## Formation energy and mean nearest-neighbour distance for a set of crystals that contain tungsten

The table lists the formation energy and mean nearest-neighbour distance of 16 crystals that contain tungsten. All values were calculated with PBE in CP2K 2026.2.

\begin{tabular}{lrrr}
\hline
crystal & structure & formation energy (eV/atom) & mean nearest-neighbour distance (Å) \\
\hline
HfNbWC3 & P3m1 & -0.5525 & 2.2215 \\
CrWN & P4/nmm & -0.2160 & 2.0670 \\
NbW7 & P-4m2 & 0.0903 & 2.6153 \\
TiAlWC & P-6m2 & -0.4028 & 2.2829 \\
WMoN2 & P6\_3/mmc & -0.3536 & 2.1781 \\
NbWCN & P3m1 & -0.6481 & 2.1952 \\
Nb3Co12W & P4/mmm & -0.0889 & 2.5385 \\
W3Mo3B2P2 & Amm2 & -0.2283 & 2.2674 \\
NbWMoSi6 & Imm2 & -0.4009 & 2.6277 \\
WMo3N4 & P2/m & -0.4153 & 2.1741 \\
W2MoGe6 & C222 & 0.1333 & 2.6735 \\
WSe3 & P-42\_1m & -0.0230 & 2.3146 \\
WTeO6 & Fm-3m & -1.2105 & 1.8989 \\
WSnO5 & Amm2 & -1.6983 & 1.9078 \\
TaCrWC & P-3m1 & 0.0353 & 2.2792 \\
VWCS & R3m & -0.3770 & 2.1913 \\
\hline
\end{tabular}

W2MoGe6 has the largest mean nearest-neighbour distance in the table, at 2.6735 Å. WTeO6 has the smallest, at 1.8989 Å. The formation energy and the mean nearest-neighbour distance tend to rise together. Some crystals do not follow this. Compare CrWN with HfNbWC3. The formation energy of CrWN is higher, at -0.2160 eV/atom versus -0.5525 eV/atom. Its mean nearest-neighbour distance, at 2.0670 Å versus 2.2215 Å, is smaller all the same. Likewise, TaCrWC has a higher formation energy than NbWMoSi6, at 0.0353 eV/atom compared with -0.4009 eV/atom. Its mean nearest-neighbour distance of 2.2792 Å is nevertheless smaller than the 2.6277 Å of NbWMoSi6.